Crystals of space group P4mm that contain oxygen: volume per atom and maximum zone-centre phonon frequency without LO shift

For 10 crystals of space group P4mm that contain oxygen, the volume per atom and maximum zone-centre phonon frequency without LO shift were calculated at the PBE level in SIESTA. The results are tabulated below.

```
crystal    volume per atom (Å³)  max. phonon at Γ, no LO shift (cm⁻¹)
KNbSO2                    18.87                                491.68
RbNbO3                    16.86                                837.59
PbZrO3                    14.94                                537.20
CaZrO3                    14.52                                589.60
WMoO6                     14.47                                990.07
ZrTiSn2O6                 14.21                                827.66
BaTiO3                    13.37                                558.69
KNbO3                     13.32                                609.62
LiNbO3                    12.87                                764.58
SrTiO3                    12.23                                541.96
```

The volume per atom was largest for KNbSO2 (18.87 Å³) and smallest for SrTiO3 (12.23 Å³). The maximum zone-centre phonon frequency without LO shift and the volume per atom appeared unrelated for this set. The mean volume per atom was 13.27 Å³ among the 3 crystals that contain titanium and 15.12 Å³ among the rest. Volumes from PBE tended to be a little too large, so the densities came out slightly low.